### Crystals that contain bromine: effective electron mass, effective hole mass and band gap

This memo covers 10 crystals that contain bromine. For each, effective electron mass, effective hole mass and band gap were calculated with PBEsol, using VASP.

```
crystal              electron mass (mₑ)  hole mass (mₑ)  band gap (eV)
KPbBr3 (Pnma)                     0.612             1.8           3.25
Ga4Br7 (R-3m)                     0.466             2.0           1.80
KMgHBr2 (Pmmm)                    0.372             1.5           3.94
Cs2CdPbBr5Cl (Pmmm)               0.343             0.2           0.57
LiBr (rock salt)                  0.341             1.0           4.99
Cs3RbI2Br2 (I4mm)                 0.289             1.2           3.63
CsRbSnIBr5 (Imm2)                 0.285             0.9           0.76
Cs2Pb2Br5Cl (Fmm2)                0.222             0.2           1.69
Tl3IBr2 (P-6m2)                   0.221             0.3           1.61
CsRbPb2Br6 (P4/mmm)               0.194             0.1           1.42
```

The trend is positive. Crystals whose effective hole mass is larger usually show a larger effective electron mass. CsRbSnIBr5 and Cs2CdPbBr5Cl go against this. CsRbSnIBr5 has the larger effective hole mass (0.9 mₑ against 0.2 mₑ), yet its effective electron mass is smaller: 0.285 mₑ against 0.343 mₑ. The 5 crystals that contain caesium have a mean effective electron mass of 0.267 mₑ. The others average 0.402 mₑ.

With PBEsol, calculated band gaps usually come out smaller than measured ones. Not every crystal here is known to be possible to make. Some exist only on paper. Calculations of this kind do not settle that.